Survey of films that contain oxygen with respect to ionisation energy, mean nearest-neighbour distance, band gap and surface energy

The following table contains 8 films that contain oxygen. For each, the ionisation energy, mean nearest-neighbour distance, band gap and surface energy were computed with PBEsol in VASP.

```
crystal        crystal structure    film  ionisation energy (eV)  mean nearest-neighbour distance (Å)  band gap (eV)  surface energy (J/m²)
MgZnO2(11-20)              P-6m2   3.5 Å                    4.87                                1.934          1.562                   1.11
HfPbO3(001)                 Pnma   5.8 Å                    5.47                                2.048          3.557                   0.79
TeO2(010)             P2_12_12_1   9.9 Å                    5.61                                1.890          2.860                   0.38
YAuO2(10-10)            P6_3/mmc   6.1 Å                    5.62                                2.039          2.769                   0.71
CaTiO3(100)                 Pnma   5.4 Å                    6.25                                1.927          3.043                   1.02
Ga3NO3(0001)              P6_3/m   6.2 Å                    6.32                                1.800          1.665                   1.11
TiO2(10-11)               P3_221   3.9 Å                    7.47                                1.866          2.675                   0.54
SiO2(001)               P4_12_12  10.6 Å                    8.08                                1.596          3.688                   2.06
```

- The highest ionisation energy in the table belongs to SiO2(001) (8.08 eV), the lowest to MgZnO2(11-20) (4.87 eV).
- There is a general tendency for the ionisation energy to be lower in crystals with a larger mean nearest-neighbour distance.
- The tendency does not hold for HfPbO3(001) and MgZnO2(11-20): with 2.048 Å the mean nearest-neighbour distance of HfPbO3(001) is larger than the 1.934 Å of MgZnO2(11-20), while the ionisation energy of HfPbO3(001), 5.47 eV, is higher than that of MgZnO2(11-20), 4.87 eV.
- MgZnO2(11-20) and CaTiO3(100) have nearly the same mean nearest-neighbour distance (1.934 Å and 1.927 Å), yet their ionisation energies differ clearly, at 4.87 eV and 6.25 eV.